### Results for crystals that contain aluminium: density and mean nearest-neighbour distance

The table below lists the density and mean nearest-neighbour distance of 11 crystals that contain aluminium, as calculated with PET-OMat-S in UPET 0.3.1. The mean atomic mass listed here is derived from the formula, not computed by the workflow.

```
crystal	structure	mean atomic mass (u)	density (g/cm³)	mean nearest-neighbour distance (Å)
PrYAl4	F-43m	56.29	4.40	2.984
AlW	P4/mmm	105.41	11.26	2.718
AlSbAsP	R3m	63.66	3.85	2.523
AlSi2	R-3m	27.72	2.61	2.519
Al3As2P	P3m1	43.63	3.20	2.434
Al3Sb2N	P3m1	56.41	4.04	2.291
Sc3AlN4	P2_1/m	27.23	4.19	2.177
AlGa2In3N6	C2/m	49.58	7.36	2.170
Mg2NbAlO6	R3	26.45	4.16	1.941
AlBN2	P3m1	16.45	3.27	1.649
AlPO4	I-4	20.33	2.10	1.573
```

In general, a higher mean atomic mass goes along with a larger mean nearest-neighbour distance in these crystals, with some exceptions. Not every pair fits the tendency. The mean atomic mass of AlSbAsP (63.66 u) is higher than that of PrYAl4 (56.29 u), but the mean nearest-neighbour distance of AlSbAsP, 2.523 Å, is smaller than the 2.984 Å found for PrYAl4.

The largest mean nearest-neighbour distance in this set belongs to PrYAl4 (2.984 Å), and the smallest mean nearest-neighbour distance belongs to AlPO4 (1.573 Å). The comparison of PrYAl4 with Al3Sb2N shows that nearly equal mean atomic mass (56.29 u against 56.41 u) can come with a clearly different mean nearest-neighbour distance (2.984 Å against 2.291 Å).